**Calculated values of minimum direct gap, volume per atom and formation energy for crystals of three elements**

For 7 crystals of three elements, the table gives the minimum direct gap, volume per atom and formation energy as we calculate them with vdW-DF-cx, using VASP 6.6.1. The formula alone gives the mean atomic mass, so this column is not a calculated result.

\begin{tabular}{lrrrrr}
\hline
crystal & structure & minimum direct gap (eV) & mean atomic mass (u) & volume per atom (Å³) & formation energy (eV/atom) \\
\hline
ScAuSe2 & R-3m & 1.04 & 100 & 25.4 & -0.9626 \\
GeSb2Se4 & R3m & 0.29 & 90 & 25.3 & -0.2627 \\
NbCu3Se4 & P-43m & 1.74 & 75 & 22.0 & -0.4511 \\
Mo2SeS3 & P3m1 & 1.34 & 61 & 18.2 & -0.9608 \\
Si5Ge6Sn & Cm & 0.23 & 58 & 22.8 & 0.0563 \\
GaInN2 & P3m1 & 0.28 & 53 & 13.5 & -0.2589 \\
SiGe5N8 & R-3m & 2.08 & 36 & 9.9 & -0.2840 \\
\hline
\end{tabular}

The volume per atom is largest for ScAuSe2, at 25.4 Å³, and smallest for SiGe5N8, at 9.9 Å³. Sorting the rows by volume per atom shows that the mean atomic mass mostly grows along with it, so a larger volume per atom tends to mean a higher mean atomic mass. Si5Ge6Sn and NbCu3Se4 go against this tendency. The volume per atom of Si5Ge6Sn is larger (22.8 Å³ against 22.0 Å³), yet its mean atomic mass is lower (58 u against 75 u). The 4 crystals that contain selenium have a mean volume per atom of 22.7 Å³, the others one of 15.4 Å³.